**Crystals of four elements and their effective electron mass and minimum direct gap**

Below, the table shows the effective electron mass and minimum direct gap of 10 crystals of four elements, as we calculate them with PBE in VASP 6.6.1. We first relax all structures with PBEsol and then carry out the calculations on them. Unlike the other columns, the mean atomic mass is not a calculated result but follows from the formula.

| crystal | structure | electron mass (mₑ) | minimum direct gap (eV) | mean atomic mass (u) |
|---|---|---|---|---|
| AlCuW2O8 | C2/c | 1.5 | 1.02 | 48.85 |
| AlGaIn2S6 | R3 | 0.1 | 1.22 | 51.87 |
| YSc2Ga2N5 | R-3m | 0.4 | 1.58 | 38.83 |
| CaMgZnO3 | P3m1 | 0.3 | 1.96 | 29.63 |
| ZnCdMo2O8 | P2 | 1.5 | 2.31 | 41.47 |
| LaAl2BiO6 | Imm2 | 0.4 | 3.38 | 49.78 |
| Li2ScInO4 | I-4m2 | 0.4 | 3.44 | 29.71 |
| MgAl4CdO8 | F-43m | 0.3 | 3.66 | 26.62 |
| Sr2HfSnO6 | I4/m | 0.4 | 4.29 | 56.84 |
| BaGa2Si2O8 | P-3 | 0.5 | 4.37 | 35.46 |

At 4.37 eV, the minimum direct gap of BaGa2Si2O8 is the largest minimum direct gap in the table. The smallest minimum direct gap belongs to AlCuW2O8, with 1.02 eV. The minimum direct gap does not follow the mean atomic mass in any clear way here. The mean atomic mass is almost the same for AlCuW2O8 (48.85 u) and LaAl2BiO6 (49.78 u). Their minimum direct gaps, 1.02 eV and 3.38 eV, are clearly different.